The table holds calculated formation energy, density and mean nearest-neighbour distance. It covers 9 crystals that contain bromine. The calculations used PBEsol in VASP. The mean atomic mass is taken directly from the formula.

| crystal | structure | mean atomic mass (u) | formation energy (eV/atom) | density (g/cm³) | mean nearest-neighbour distance (Å) |
|---|---|---|---|---|---|
| K4Sb3Br3 | Cm | 76.1 | −0.94 | 3.513 | 3.0619 |
| Li4Sb3Br3 | Cm | 63.3 | −0.84 | 3.785 | 2.6114 |
| K2PtIBr3 | Amm2 | 91.4 | −1.19 | 4.356 | 2.7224 |
| Li3Ag3BrCl5 | P3m1 | 50.1 | −1.13 | 4.432 | 2.6404 |
| Cs2InAgBr5Cl | I4mm | 92.3 | −1.31 | 4.829 | 2.8808 |
| Zn2PBr | P2 | 60.4 | −0.38 | 4.830 | 2.3433 |
| GaCdSe2Br | P2/m | 84.0 | −0.42 | 5.299 | 2.6009 |
| Ag4BrN | P-43m | 87.6 | 0.54 | 6.338 | 2.0801 |
| FeNiSbBr | P3m1 | 79.1 | 0.12 | 7.560 | 2.5615 |

- The highest density belongs to FeNiSbBr, at 7.560 g/cm³. The lowest density belongs to K4Sb3Br3, at 3.513 g/cm³.
- In most cases a larger mean nearest-neighbour distance goes with a lower density. This is a tendency, not a law.
- Not every pair fits. For Cs2InAgBr5Cl the mean nearest-neighbour distance is 2.8808 Å and the density is 4.829 g/cm³. For Li4Sb3Br3 they are 2.6114 Å and 3.785 g/cm³. The density of Cs2InAgBr5Cl is higher, although its mean nearest-neighbour distance is larger.